## Table of distance to the site's neighbours and change in volume per atom for point defects in crystals that contain zirconium

This table gives the distance to the site's neighbours and change in volume per atom for 14 point defects in crystals that contain zirconium. The values come from calculations with PBE, done in VASP 6.6.1.

```json
[
  {"crystal": "ZrN", "crystal structure": "I4/mmm", "defect": "Hf-doped, +3% biaxial strain in the (001) plane, cell of 32 atoms", "mean distance to neighbours (Å)": 2.2910, "change in volume (%)": -0.093},
  {"crystal": "ZrTiSn2O6", "crystal structure": "R3m", "defect": "Hf-doped, cell of 40 atoms", "mean distance to neighbours (Å)": 2.0017, "change in volume (%)": -0.421},
  {"crystal": "Li2ZrTeO6", "crystal structure": "R3", "defect": "25% Pb", "mean distance to neighbours (Å)": 2.4598, "change in volume (%)": 10.940},
  {"crystal": "ZrO2", "crystal structure": "P2_1/c", "defect": "Si-doped, cell of 24 atoms", "mean distance to neighbours (Å)": 2.0707, "change in volume (%)": -2.370},
  {"crystal": "Ba2ZrTiO6", "crystal structure": "P4mm", "defect": "8.33% N", "mean distance to neighbours (Å)": 2.1069, "change in volume (%)": 1.249},
  {"crystal": "ZrCdSb2", "crystal structure": "P3m1", "defect": "25% Cu", "mean distance to neighbours (Å)": 2.6989, "change in volume (%)": -3.839},
  {"crystal": "Zr2Co2BiSb", "crystal structure": "R3m", "defect": "Pb-doped, cell of 24 atoms", "mean distance to neighbours (Å)": 2.7101, "change in volume (%)": 0.098},
  {"crystal": "Zr3Cu4Si2", "crystal structure": "P-62m", "defect": "As-doped, cell of 27 atoms", "mean distance to neighbours (Å)": 2.5317, "change in volume (%)": 0.403},
  {"crystal": "ZrNi5", "crystal structure": "F-43m", "defect": "Y-doped, cell of 24 atoms", "mean distance to neighbours (Å)": 2.8749, "change in volume (%)": 1.688},
  {"crystal": "ZrV2", "crystal structure": "cubic Laves", "defect": "25% Ta", "mean distance to neighbours (Å)": 2.6847, "change in volume (%)": 5.842},
  {"crystal": "ZrPtSi", "crystal structure": "half-Heusler", "defect": "Lu-doped, cell of 24 atoms", "mean distance to neighbours (Å)": 2.7276, "change in volume (%)": 1.042},
  {"crystal": "ZrHfO4", "crystal structure": "Pc", "defect": "6.25% F", "mean distance to neighbours (Å)": 2.2144, "change in volume (%)": 0.533},
  {"crystal": "CaZrPt6", "crystal structure": "P4/mmm", "defect": "Ta-doped, cell of 32 atoms", "mean distance to neighbours (Å)": 2.8071, "change in volume (%)": -0.524},
  {"crystal": "Zr", "crystal structure": "hcp", "defect": "2.78% Hf", "mean distance to neighbours (Å)": 3.2004, "change in volume (%)": -0.080}
]
```

For these crystals, the distance to the site's neighbours and the change in volume per atom appear unrelated. For ZrCdSb2 with 25% Cu and ZrV2 with 25% Ta, the distance to the site's neighbours is nearly the same, 2.6989 Å against 2.6847 Å. The change in volume per atom differs clearly, −3.839 % against 5.842 %.